Using the unnamed code with HSE06, we computed the maximum atomic spin moment and gap between filled and empty levels of 8 point defects in crystals that contain niobium. The table gives the values. The crystal structures had been relaxed with PBEsol before these calculations.

```
crystal    crystal structure                                            defect  max. spin moment of an atom (μB)  gap between filled and empty levels (eV)
Lu2NbVO8                 I-4                        Eu-doped, cell of 24 atoms                              5.89                                       3.5
K2NbSbO6                Pmm2                      Sb vacancy, cell of 39 atoms                              0.75                                       0.0
Nb2O5                      –  O vacancy (site 4 of 5), sheet, cell of 27 atoms                              0.70                                       0.4
Ba2LaNbO6               I4/m                      La vacancy, cell of 39 atoms                              0.56                                       0.4
Li2TaNbO6                 R3                        Mo-doped, cell of 40 atoms                              0.50                                       0.0
MgTaNbO6             P-42_1m               Ta-on-Mg antisite, cell of 36 atoms                              0.47                                       0.0
NbAlO4                  Pnc2                        Zn-doped, cell of 24 atoms                              0.42                                       1.1
KLi4NbO5                 P-1                         W-doped, cell of 44 atoms                              0.40                                       1.8
```

The maximum atomic spin moment did not follow the gap between filled and empty levels in any clear way here.